This table gives substitution energy, distance to the site's neighbours and change in volume per atom for 7 point defects in crystals that contain magnesium. The values are not measured. They were calculated with PET-MAD-S 1.6+D3(BJ), using UPET.

```
crystal	crystal structure	defect	substitution energy (eV)	mean distance to neighbours (Å)	change in volume (%)
MgH2SeO5	C2/c	S-doped, cell of 36 atoms	-3.51	1.4788	-2.1
Mg2SO	P4/mmm	F-doped, +0.5% biaxial strain in the (001) plane, cell of 32 atoms	-2.30	2.3285	-1.2
MgGeAs2	I-42d	Ga-doped, cell of 32 atoms	-0.42	2.4364	-0.3
MgTa2O6	P4_2/mnm	Hf-doped, cell of 36 atoms	0.29	2.0649	1.4
MgCd4Te2Se3	Cm	Ga-doped, cell of 30 atoms	0.66	2.5140	-1.1
MgZnO2	Amm2	Ga-doped, cell of 24 atoms	0.97	2.0396	0.8
Mg3Zn3SeS5	P3m1	Hg-doped, cell of 36 atoms	1.54	2.5960	1.6
```

When the crystals are compared by change in volume per atom, those with a larger change in volume per atom mostly also have a higher substitution energy. Ga-doped MgGeAs2 and Ga-doped MgCd4Te2Se3 do not follow this tendency. Ga-doped MgGeAs2 has the larger change in volume per atom (−0.3 % against −1.1 %), but its substitution energy is lower (−0.42 eV against 0.66 eV). Two conventions apply to the defect energies: the defects are neutral, and atoms are exchanged with the pure elements.